Listed below are the mean nearest-neighbour distance and band gap of 8 crystals that contain barium, as obtained from calculations at the rev-vdW-DF2 level with CP2K. Unlike the other columns, the mean atomic mass is not a result of the calculations but is obtained from the formula of each crystal.

\begin{tabular}{lrrrr}
\hline
crystal & structure & mean atomic mass (u) & mean nearest-neighbour distance (Å) & band gap (eV) \\
\hline
Ba4BiAs & Cmcm & 139 & 3.4889 & 0.000 \\
BaGe2 & CdI2 type & 94 & 2.8850 & 0.000 \\
BaSe3 & P4/mbm & 94 & 2.9009 & 0.789 \\
Ba2PbO4 & I4/mmm & 78 & 2.2950 & 1.299 \\
Ba2GeO4 & I4/mmm & 59 & 2.1796 & 2.179 \\
Ba2NbInO6 & Fm-3m & 58 & 2.2157 & 3.496 \\
Ba2ScNbO6 & Fm-3m & 51 & 2.2105 & 2.603 \\
BaTiO3 & cubic perovskite & 47 & 2.1771 & 1.675 \\
\hline
\end{tabular}

- Averaged over the 5 crystals that contain oxygen, the band gap is 2.250 eV. The remaining crystals average 0.263 eV.
- The data suggest an inverse tendency: where the mean atomic mass is higher, the band gap is usually smaller.
- An exception is Ba2NbInO6. Its mean atomic mass (58 u) is higher than that of BaTiO3 (47 u), yet its band gap, 3.496 eV, is larger than the 1.675 eV of BaTiO3.